Crystals of space group R3m: calculated degree of spin polarisation near the Fermi level, density of states near the Fermi level and volume per atom

The table below lists the degree of spin polarisation near the Fermi level, density of states near the Fermi level and volume per atom of 12 crystals of space group R3m, all calculated with PBEsol in the unnamed plane-wave code.

| crystal | degree of spin polarisation (%) | DOS within 0.2 eV of the Fermi level (states/eV per atom) | volume per atom (Å³) |
|---|---|---|---|
| TiCrCN | 42.4 | 0.757 | 8.945 |
| Ti2Cr2MoN5 | 29.6 | 0.631 | 9.086 |
| CoNi2Cu2 | 52.0 | 0.958 | 10.712 |
| Co3Ni3Ru | 52.7 | 1.343 | 10.935 |
| Co3Ni3Ir | 49.1 | 1.347 | 11.186 |
| Ni4PdPt2 | 67.7 | 1.601 | 12.646 |
| Co3Cu3Sn2 | 57.2 | 0.924 | 13.048 |
| Al5CoNi | 9.3 | 0.455 | 13.806 |
| Ni3Ag4Ir | 45.9 | 1.075 | 14.016 |
| Ni3Ag4Mo | 38.1 | 0.976 | 14.188 |
| MnFeSeS | 46.7 | 0.490 | 14.375 |
| Al4CoAs4Se | 13.0 | 0.283 | 21.816 |

Of the crystals listed, Ni4PdPt2 has the highest degree of spin polarisation near the Fermi level (67.7 %), while the lowest degree of spin polarisation near the Fermi level belongs to Al5CoNi (9.3 %). In these crystals, a higher density of states near the Fermi level generally goes along with a higher degree of spin polarisation near the Fermi level.

Comparing Co3Ni3Ir with Co3Cu3Sn2 shows a departure from the tendency: Co3Ni3Ir has the higher density of states near the Fermi level (1.347 states/eV per atom versus 0.924 states/eV per atom) but the lower degree of spin polarisation near the Fermi level (49.1 % versus 57.2 %). Another such case concerns Ni3Ag4Mo and MnFeSeS. Of the two, Ni3Ag4Mo has the higher density of states near the Fermi level, 0.976 states/eV per atom as opposed to 0.490 states/eV per atom. Even so, its degree of spin polarisation near the Fermi level is lower, with 38.1 % for Ni3Ag4Mo and 46.7 % for MnFeSeS.